# Calculated density and lattice parameter a, crystals of the Cu3Au type

Below: density and lattice parameter a for 9 crystals of the Cu3Au type, as calculated with MACE-MPA-0 in MACE.

| crystal | density (g/cm³) | a (Å) |
|---|---|---|
| Li3Ti | 1.6 | 4.1629 |
| MnBe3 | 4.1 | 3.2123 |
| Al3Rh | 5.3 | 3.8587 |
| AlIn3 | 6.3 | 4.6165 |
| InSn3 | 7.1 | 4.7891 |
| Cd3Ni | 8.9 | 4.1884 |
| Cd3Pd | 9.5 | 4.2582 |
| VPt3 | 17.5 | 3.9242 |
| Ir3Si | 17.9 | 3.8272 |

In this table, knowing the lattice parameter a of a crystal said little about its density. The density of Li3Ti (1.6 g/cm³) differed clearly from that of Cd3Ni (8.9 g/cm³), even though their lattice parameter a was nearly equal (4.1629 Å and 4.1884 Å). The highest density in the table was found for Ir3Si, at 17.9 g/cm³. The lowest density was that of Li3Ti, at 1.6 g/cm³.